Density, formation energy and volume per atom for a set of crystals of three elements

Listed below are the density, formation energy and volume per atom of 12 crystals of three elements, as calculated with PBE in VASP 6.6.1. No calculation is needed for the mean atomic mass, which follows from the formula alone.

| crystal | density (g/cm³) | formation energy (eV/atom) | volume per atom (Å³) | mean atomic mass (u) |
|---|---|---|---|---|
| LaTeCl (Pnma) | 5.824 | -1.99 | 28.7 | 100.65 |
| Al5InN6 (R3) | 4.044 | -1.12 | 11.4 | 27.81 |
| Hf3TiC4 (P4/mmm) | 10.896 | -0.94 | 12.0 | 78.92 |
| ZnPtO3 (Cmcm) | 9.521 | -0.76 | 10.8 | 61.69 |
| VMo2N3 (Pmn2_1) | 8.132 | -0.64 | 9.7 | 47.48 |
| IrRu3Si4 (Pm) | 9.182 | -0.61 | 13.7 | 75.97 |
| Na6BiAs (P-6m2) | 3.072 | -0.39 | 28.5 | 52.73 |
| TaWSi4 (C2/m) | 9.298 | -0.37 | 14.2 | 79.52 |
| In6As5P (P3m1) | 5.204 | -0.23 | 29.1 | 91.21 |
| Ag2PdSn (Heusler) | 9.938 | -0.08 | 18.4 | 110.22 |
| Cd3SbAs (Cmme) | 6.058 | 0.08 | 29.3 | 106.78 |
| In3Sb2N (I-4m2) | 5.883 | 0.22 | 28.3 | 100.33 |

As a tendency, volume per atom and mean atomic mass rise together. Entries with a larger volume per atom generally show a higher mean atomic mass. One exception is In6As5P: its volume per atom is larger than that of Ag2PdSn (29.1 Å³ against 18.4 Å³), yet its mean atomic mass is lower, at 91.21 u against 110.22 u. With a volume per atom of 28.5 Å³ against 12.0 Å³ for Hf3TiC4, Na6BiAs has the larger volume per atom of the two. Here too the tendency fails, since the mean atomic mass of Na6BiAs (52.73 u) is lower than that of Hf3TiC4 (78.92 u). Averaged over the 3 crystals that contain arsenic, the volume per atom is 29.0 Å³, against 16.4 Å³ for the rest. At the top end of the volume per atom range stands Cd3SbAs with 29.3 Å³. The bottom end is VMo2N3 with 9.7 Å³.